For 7 crystals of space group I-4m2 that contain arsenic, the band gaps listed in the table are results of calculations carried out with GPAW at the PBE level. Before these calculations, all structures were relaxed using r2SCAN. Unlike the other entries, the mean atomic mass is taken from the formula rather than from the calculations.

```
crystal	band gap (eV)	mean atomic mass (u)
In3Sb2As	0.0	110.5
Al3Sb2As	0.9	66.6
AlGa2SbAs2	0.4	73.0
Ga3Sb2As	0.0	87.9
B3Sb2As	0.7	58.5
Lu2VAsS8	0.8	61.0
In3As2N	0.0	84.7
```

Replacing one element by the next heavier member of its group, as in B3Sb2As 0.7 eV, Al3Sb2As 0.9 eV, Ga3Sb2As 0.0 eV, In3Sb2As 0.0 eV, does not shift the band gap consistently in one direction. In most of these crystals a larger band gap is matched by a lower mean atomic mass, although this holds as a tendency rather than a rule. One departure from the trend concerns Al3Sb2As and B3Sb2As. Although the band gap of Al3Sb2As is larger, at 0.9 eV compared with 0.7 eV, its mean atomic mass is higher, 66.6 u against 58.5 u.